For 13 crystals of space group P-4m2 that contain tellurium, we worked out the density and lattice parameter a. The method was PET-MAD-S 1.6, and the program was UPET 0.3.1. The table shows the values.

```json
[
  {"crystal": "KNaHgTe2", "density (g/cm³)": 4.6, "a (Å)": 5.1942},
  {"crystal": "ZrSnTe4", "density (g/cm³)": 6.2, "a (Å)": 5.0103},
  {"crystal": "Sc3AgAs2Te2", "density (g/cm³)": 4.7, "a (Å)": 4.8795},
  {"crystal": "NaLiHgTe2", "density (g/cm³)": 5.3, "a (Å)": 4.7472},
  {"crystal": "CdHg3Te4", "density (g/cm³)": 7.2, "a (Å)": 4.6451},
  {"crystal": "In3AuSb2Te2", "density (g/cm³)": 6.3, "a (Å)": 4.6059},
  {"crystal": "NaCuHgTe2", "density (g/cm³)": 6.3, "a (Å)": 4.5590},
  {"crystal": "AgInTe2", "density (g/cm³)": 5.8, "a (Å)": 4.5247},
  {"crystal": "Cd4Te3S", "density (g/cm³)": 5.5, "a (Å)": 4.5217},
  {"crystal": "ZnSnTe2", "density (g/cm³)": 5.0, "a (Å)": 4.5013},
  {"crystal": "In3AgAs2Te2", "density (g/cm³)": 5.7, "a (Å)": 4.3984},
  {"crystal": "MgZn2Te3", "density (g/cm³)": 4.9, "a (Å)": 4.3863},
  {"crystal": "Zn3CdTe4", "density (g/cm³)": 5.7, "a (Å)": 4.3795}
]
```

The density does not tell us much about the lattice parameter a in this table. There is no clear pattern. KNaHgTe2 has the largest lattice parameter a in the table, at 5.1942 Å. Zn3CdTe4 has the smallest lattice parameter a, at 4.3795 Å.